# Results for point defects in crystals that contain ruthenium: density of states near the Fermi level, outward shift of the neighbours, defect formation energy and maximum shift of a host atom

We calculated the density of states near the Fermi level, outward shift of the neighbours, defect formation energy and maximum shift of a host atom of 10 point defects in crystals that contain ruthenium with PBEsol, using Quantum ESPRESSO. The results are collected in the table.

| crystal | crystal structure | defect | DOS within 0.4 eV of the Fermi level (states/eV per atom) | mean outward shift of neighbours (Å) | defect formation energy (eV) | max. shift of a host atom (Å) |
|---|---|---|---|---|---|---|
| Pd3Ru | P6_3/mmc | Pd-on-Ru antisite, cell of 24 atoms | 1.508 | 0.02 | −1.27 | 0.026 |
| ZrRu2 | P6_3/mmc | Zr vacancy, cell of 35 atoms | 1.046 | −0.04 | 2.89 | 0.273 |
| AlRu | R-3m | Ru-on-Al antisite, −1.5% biaxial strain in the (111) plane, cell of 32 atoms | 0.794 | 0.00 | 1.19 | 0.025 |
| ScRu | R-3m | Sc-on-Ru antisite, +2% biaxial strain in the (111) plane, cell of 32 atoms | 0.691 | 0.13 | −0.75 | 0.141 |
| LaRu2Si2 | I4/mmm | Ru vacancy, cell of 24 atoms | 0.557 | −0.12 | 2.63 | 0.131 |
| ZrRuP | P-62m | Zr vacancy, cell of 26 atoms | 0.484 | −0.02 | 3.38 | 0.373 |
| TiRuO4 | P-42_1m | O vacancy (next to 1 Ru and 2 Ti), cell of 23 atoms | 0.428 | 0.24 | 3.15 | 0.331 |
| Al3Ru2 | I4/mmm | Al vacancy (next to 6 Al and 8 Ru), cell of 44 atoms | 0.408 | −0.01 | 3.38 | 0.100 |
| ScRuP | P-62m | Sc vacancy, cell of 26 atoms | 0.361 | −0.01 | 3.92 | 0.270 |
| RuReB4 | P-6m2 | Re vacancy, cell of 23 atoms | 0.311 | −0.04 | 6.15 | 0.060 |

The density of states near the Fermi level ranges from 0.311 states/eV per atom for the Re vacancy in RuReB4 to 1.508 states/eV per atom for the Pd-on-Ru antisite in Pd3Ru. If one sorts the crystals by density of states near the Fermi level, the defect formation energy mostly moves the other way: a higher density of states near the Fermi level tends to come with a lower defect formation energy. Compare the Zr vacancy in ZrRu2 with the Sc-on-Ru antisite in ScRu. The density of states near the Fermi level of the Zr vacancy in ZrRu2 is higher (1.046 states/eV per atom against 0.691 states/eV per atom), while its defect formation energy is higher (2.89 eV against −0.75 eV), contrary to the tendency.